**Summary of surface energy and work function for films with (100) faces**

This memo collects calculated surface energy and work function for 7 films with (100) faces. The calculations were run with r2SCAN in GPAW.

| crystal | crystal structure | film | surface energy (J/m²) | work function (eV) |
|---|---|---|---|---|
| AuSnAs(100) | C2 | 13.3 Å | 0.5 | 4.973 |
| OsS2(100) | Pnnm | 9.0 Å | 2.2 | 4.939 |
| PdPtAs4(100) | P-1 | 4.2 Å | 0.9 | 4.799 |
| TiNbO4(100) | Cmmm | 9.9 Å | 1.0 | 4.717 |
| PdSn(100) | Pnma | 12.2 Å | 1.3 | 4.457 |
| GaSb(100) | I-4m2 | 16.3 Å | 0.4 | 4.345 |
| Ca2ZnN2(100) | I4/mmm | 7.1 Å | 1.4 | 2.559 |

In this table, the surface energy and the work function show no clear relation to each other. The work function ranges from 2.559 eV for Ca2ZnN2(100) to 4.973 eV for AuSnAs(100).